The mean nearest-neighbour distance and lattice parameter c in the following table were computed in GPAW 26.7.0 with WC, for 7 crystals of space group I4_1/amd that contain oxygen.

```
crystal  mean nearest-neighbour distance (Å)    c (Å)
LiInO2                                 2.174   9.2805
ZrO2                                   2.061  10.6247
HfO2                                   2.061  10.5145
SnO2                                   2.060  10.2285
Cu2PbO2                                1.966   9.9225
SrCu2O2                                1.960   9.8101
TiO2                                   1.933   9.5700
```

ZrO2 has the largest lattice parameter c in the table, 10.6247 Å, and LiInO2 the smallest, 9.2805 Å. The mean nearest-neighbour distance does not follow the lattice parameter c in any obvious pattern here. No uniform trend of the lattice parameter c accompanies the steps down the group in TiO2 9.5700 Å, ZrO2 10.6247 Å, HfO2 10.5145 Å.